Comparing elastic constant C11 and Debye temperature among crystals of space group P4mm

For 16 crystals of space group P4mm, we collect here the elastic constant C11 and Debye temperature as calculated with MACE-MPA-0 using MACE 0.3.16.

```
crystal      C11 (GPa)  elastic Debye temperature (K)
Mn2AlGaPb2       76.35                            190
K2Ca2AsP         47.14                            221
FeCu3Sb2        110.24                            247
CoCu3Sb2        134.93                            262
CoNi2Pt         376.08                            406
Nb5Co11         265.23                            415
CrFeNiCu        278.64                            418
Hf2Si2SeS       257.97                            418
MnAl2Mo3        280.95                            425
Sr2ZrHfO6       300.78                            429
Mn2Fe3CoNi4     234.52                            446
Al7NiPt2Ru4     303.20                            447
NbCr2WN2        439.73                            460
TiAlNiRu        293.11                            475
Na2TaNbO6       276.88                            490
WMoSi2Ge2       391.25                            544
```

There is a general trend for the Debye temperature to be higher where the elastic constant C11 is higher. Not every crystal follows this pattern. Compare CoNi2Pt and Mn2Fe3CoNi4, whose elastic constant C11 values are 376.08 GPa and 234.52 GPa, respectively. Although the elastic constant C11 of CoNi2Pt is higher, its Debye temperature (406 K) is lower than that of Mn2Fe3CoNi4 (446 K). The elastic constant C11 spans from 47.14 GPa for K2Ca2AsP up to 439.73 GPa for NbCr2WN2.